## Results for crystals of three elements: band gaps

We calculated the band gaps of 9 crystals of three elements with PBE, using Elk, and collect the values below. The mean atomic mass listed here is derived from the formula rather than calculated.

```
crystal  structure  mean atomic mass (u)  band gap (eV)
Si3GeO8       P2/m                 23.74          3.395
TiSiGe        C2/c                 49.53          0.000
Ti2NiCu     P4/nmm                 54.49          0.000
LaYO3         P3m1                 55.16          4.029
LaCuO2        R-3m                 58.61          2.517
MgZnSe2       P3m1                 61.91          1.548
BaClF       P4/nmm                 63.93          5.442
SiGe2Sn      P-4m2                 73.01          0.000
Cs2IF         R-3m                102.93          3.586
```

The band gap and the mean atomic mass show no clear relation in this table. The 3 crystals that contain germanium have a mean band gap of 1.132 eV, the others one of 2.854 eV.